For 8 sulfur vacancies, the table gives the outward shift of the neighbours and defect formation energy as calculated with MACE-MPA-0+D3(BJ) in MACE.

| crystal | crystal structure | defect | mean outward shift of neighbours (Å) | defect formation energy (eV) |
|---|---|---|---|---|
| Mo4Te3Se4S | P3m1 | S vacancy, cell of 47 atoms | 0.11 | 3.47 |
| Hf3TiS8 | P2/m | S vacancy (site 1 of 4), cell of 23 atoms | 0.13 | 3.33 |
| WMoSe2S2 | Pm | S vacancy (site 2 of 4), cell of 23 atoms | -0.09 | 3.32 |
| Mg3Cd3SeS5 | P3m1 | S vacancy (site 3 of 5), cell of 35 atoms | -0.09 | 3.30 |
| SiS2 | Ibam | S vacancy, cell of 35 atoms | -0.07 | 3.02 |
| Cd3Hg3Se4S2 | P3m1 | S vacancy (next to 4 Cd), cell of 35 atoms | -0.44 | 2.76 |
| Sn4Se3S5 | Cm | S vacancy (site 1 of 4), cell of 23 atoms | 0.09 | 1.83 |
| TiS2 | – | S vacancy, sheet, cell of 47 atoms | 0.35 | -0.39 |

In this table, the defect formation energy and the outward shift of the neighbours show no clear connection. The outward shift of the neighbours ranges from -0.44 Å for the S vacancy in Cd3Hg3Se4S2 to 0.35 Å for the S vacancy in TiS2. The 5 crystals that contain selenium have a mean outward shift of the neighbours of -0.08 Å, the others one of 0.14 Å.